For 10 crystals of space group P3m1, the table reports the mean nearest-neighbour distance and formation energy as calculated with rVV10 in the unnamed plane-wave code. The formula of each crystal fixes its mean atomic mass, so this column is not a calculated result.

| crystal | mean nearest-neighbour distance (Å) | mean atomic mass (u) | formation energy (eV/atom) |
|---|---|---|---|
| TaWSeS3 | 2.4920 | 90.0 | -0.8976 |
| YGaGe2Se5 | 2.7566 | 77.6 | -0.7119 |
| ReW2SnS8 | 2.4817 | 77.4 | -0.5203 |
| WMo2Te2Se2S2 | 2.5945 | 94.8 | -0.4922 |
| VGe2PS5 | 2.4912 | 43.1 | -0.4080 |
| Pd4SeS7 | 2.4477 | 60.8 | -0.3018 |
| Al2InAs3 | 2.6924 | 65.6 | 0.1054 |
| NbSi3Ge2C2 | 2.1573 | 43.3 | 0.2061 |
| Si3Sn2Pb2C3 | 2.2996 | 77.2 | 0.3575 |
| SiSnPbC | 2.3722 | 91.5 | 0.4128 |

Crystals with a larger mean nearest-neighbour distance tend to have a lower formation energy, though not in every case. Al2InAs3 runs against this trend. Its mean nearest-neighbour distance is larger than that of ReW2SnS8 (2.6924 Å against 2.4817 Å), yet its formation energy is higher (0.1054 eV/atom against -0.5203 eV/atom). Another exception appears with NbSi3Ge2C2 and SiSnPbC. Although SiSnPbC has the larger mean nearest-neighbour distance, 2.3722 Å compared with 2.1573 Å for NbSi3Ge2C2, its formation energy of 0.4128 eV/atom is higher than that of NbSi3Ge2C2, which is 0.2061 eV/atom. The mean nearest-neighbour distance ranges from 2.1573 Å for NbSi3Ge2C2 to 2.7566 Å for YGaGe2Se5.

These calculations say nothing about whether every crystal listed here can be made, and some are known only on paper.